# Isotopically pure lattice thermal conductivity at 300 K and formation energy of crystals that contain selenium

Here we have 20 crystals that contain selenium, and the table gives their isotopically pure lattice thermal conductivity at 300 K and formation energy as we calculate them with PET-OMat-S+D3(BJ) in UPET.

| crystal | structure | lattice thermal conductivity at 300 K, single isotopes (W/(m K)) | formation energy (eV/atom) |
|---|---|---|---|
| Zn2CdSe3 | P3m1 | 4.41 | −0.6002 |
| Mg3PbSe4 | P-43m | 0.79 | −0.9444 |
| MgZn2Te2Se | I-4m2 | 7.27 | −0.5824 |
| Mg3HgSe4 | P-43m | 2.37 | −0.9487 |
| Cd3TeSe2 | I-4m2 | 3.52 | −0.4760 |
| MoTeSe | R3m | 20.96 | −0.4625 |
| MgSe | wurtzite | 17.43 | −1.2275 |
| Mg3TeSe2 | I-4m2 | 7.24 | −1.0711 |
| InSe | P-6m2 | 6.93 | −0.4895 |
| WSe2 | P6_3mc | 33.88 | −0.5529 |
| Zn2CdSe2S | Imm2 | 9.06 | −0.6662 |
| MoSe2 | P6_3/mmc | 32.72 | −0.6836 |
| WSe2 | P6_3/mmc | 37.64 | −0.5561 |
| RuSe2 | Pnnm | 40.53 | −0.4454 |
| WSe2 | R3m | 39.52 | −0.5537 |
| MgZn3SeS3 | R3m | 14.86 | −0.9566 |
| MgZn2TeSe2 | P3m1 | 6.27 | −0.6604 |
| MgZn2Se2S | Imm2 | 11.54 | −0.9150 |
| Mg3CdSe4 | P-43m | 6.64 | −1.0551 |
| Zn2HgTe2Se | I-4m2 | 1.36 | −0.3392 |

If we plot isotopically pure lattice thermal conductivity at 300 K against formation energy for these crystals, we get no clear pattern. RuSe2 has the highest isotopically pure lattice thermal conductivity at 300 K in the table, 40.53 W/(m K), and Mg3PbSe4 has the lowest, 0.79 W/(m K). The 3 crystals that contain tungsten have a mean isotopically pure lattice thermal conductivity at 300 K of 37.01 W/(m K), and the others have one of 11.41 W/(m K).

A calculation like this does not settle whether all these crystals can be made. Some of them exist only on paper.